Calculated change in volume per atom and distance to the site's neighbours across point defects in crystals that contain cadmium

The values of change in volume per atom and distance to the site's neighbours in the table come from r2SCAN calculations in GPAW on 8 point defects in crystals that contain cadmium.

```
crystal     crystal structure                      defect  change in volume (%)  mean distance to neighbours (Å)
SrCd                CsCl type                    12.5% Zr                 −5.70                           3.0895
Zn4CdSe5                  R3m   I-doped, cell of 30 atoms                  2.92                           2.9405
Cd3Hg3SeS5               P3m1                      20% Bi                  5.75                           2.9168
CdHgTeSe                 Pmm2                      25% Sb                 −0.56                           2.7498
ZnCdHgTe3                P3m1  Ga-doped, cell of 24 atoms                 −0.13                           2.7440
BaCdSbF                P4/nmm                      25% Si                 −2.48                           2.7351
CdSnAs2                 I-42d                      25% Al                 −1.01                           2.4823
Zn3CdSe2S2               P3m1                       25% P                 −1.83                           2.4292
```

- Across the table, the distance to the site's neighbours gives no clear guide to the change in volume per atom.
- The change in volume per atom ranges from −5.70 % for SrCd with 12.5% Zr to 5.75 % for Cd3Hg3SeS5 with 20% Bi.
- Splitting the table, we find a mean change in volume per atom of 1.57 % for the 4 crystals that contain selenium and of −2.33 % for all others.